## Table of maximum shift of a host atom, outward shift of the neighbours and density of states near the Fermi level: carbon vacancies

The table below lists the maximum shift of a host atom, outward shift of the neighbours and density of states near the Fermi level of 10 carbon vacancies, as calculated with r2SCAN in VASP.

\begin{tabular}{lrrrrr}
\hline
crystal & crystal structure & defect & max. shift of a host atom (Å) & mean outward shift of neighbours (Å) & DOS within 0.4 eV of the Fermi level (states/eV per atom) \\
\hline
ZrHfAl4C5 & R3m & C vacancy (site 1 of 5), cell of 32 atoms & 0.18 & 0.146 & 0.119 \\
TiMoC2 & R-3m & C vacancy, cell of 27 atoms & 0.13 & 0.122 & 0.356 \\
Al3InC3 & P-6m2 & C vacancy (5-fold site), cell of 27 atoms & 0.26 & 0.113 & 0.168 \\
TaNbC2 & R-3m & C vacancy, cell of 27 atoms & 0.11 & 0.105 & 0.347 \\
Zr2TaC3 & P-3m1 & C vacancy (next to 3 Ta and 3 Zr), cell of 23 atoms & 0.10 & 0.075 & 0.238 \\
TaC & NiAs type & C vacancy, cell of 35 atoms & 0.07 & 0.068 & 0.413 \\
TaWC2 & Pmm2 & C vacancy (next to 4 Ta and 2 W), cell of 31 atoms & 0.04 & 0.041 & 0.474 \\
W4MoC5 & Cm & C vacancy (site 5 of 5), cell of 29 atoms & 0.05 & 0.024 & 0.229 \\
Nb2CN & R-3m & C vacancy, cell of 27 atoms & 0.07 & -0.040 & 0.346 \\
Si2GeSnC2 & Cm & C vacancy (next to 3 Si and 1 Sn), cell of 35 atoms & 0.47 & -0.075 & 0.139 \\
\hline
\end{tabular}

- The highest density of states near the Fermi level in the table belongs to the C vacancy in TaWC2, at 0.474 states/eV per atom, and the lowest to the C vacancy in ZrHfAl4C5, at 0.119 states/eV per atom.
- There is a tendency for density of states near the Fermi level and maximum shift of a host atom to run in opposite directions: a higher density of states near the Fermi level generally comes with a smaller maximum shift of a host atom.
- Not every pair fits, however. For the C vacancy in TiMoC2 and the C vacancy in W4MoC5 the density of states near the Fermi level is 0.356 states/eV per atom and 0.229 states/eV per atom, and the maximum shift of a host atom is 0.13 Å and 0.05 Å, so the higher density of states near the Fermi level here goes with the larger maximum shift of a host atom.
- If we separate the 4 crystals that contain tantalum from the rest, we find a mean density of states near the Fermi level of 0.368 states/eV per atom for them and of 0.226 states/eV per atom for the others.